Computed ionisation energy and minimum direct gap of films with (11-20) faces

This data set holds 10 films with (11-20) faces with their ionisation energy and minimum direct gap, all calculated with RPBE using Quantum ESPRESSO. Relaxed structures were taken from prior PBE calculations.

| crystal | crystal structure | film | ionisation energy (eV) | minimum direct gap (eV) |
|---|---|---|---|---|
| CdS(11-20) | wurtzite | 10.5 Å | 6.0 | 1.827 |
| CdHgS2(11-20) | P3m1 | 6.3 Å | 5.9 | 1.660 |
| Al5As3P2(11-20) | R3m | 8.0 Å | 5.4 | 1.523 |
| InBP2(11-20) | R3m | 7.4 Å | 4.9 | 0.849 |
| GeTe(11-20) | – | 13 Å, Ge at the surface | 4.7 | 0.776 |
| Si3C(11-20) | P3m1 | 6.8 Å | 4.6 | 0.598 |
| CdGe2Te3(11-20) | – | 13 Å, Cd at the surface | 4.6 | 0.949 |
| Ge2PbTe3(11-20) | – | 13 Å, Pb at the surface | 4.0 | 0.630 |
| Ge2SnTe3(11-20) | – | 13 Å, Sn at the surface | 4.0 | 0.300 |
| HfSiC2(11-20) | R3m | 9.9 Å | 3.6 | 0.937 |

A higher ionisation energy tended to go with a larger minimum direct gap in this table. Not every pair followed it. Si3C(11-20) had a higher ionisation energy than HfSiC2(11-20) (4.6 eV against 3.6 eV), but a minimum direct gap of 0.598 eV, which was smaller than the 0.937 eV of HfSiC2(11-20). InBP2(11-20) compared with CdGe2Te3(11-20) is an exception too. Although the ionisation energy of InBP2(11-20) is higher (4.9 eV against 4.6 eV), its minimum direct gap is smaller: 0.849 eV against 0.949 eV. The ionisation energy was highest for CdS(11-20) and lowest for HfSiC2(11-20), with values of 6.0 eV and 3.6 eV.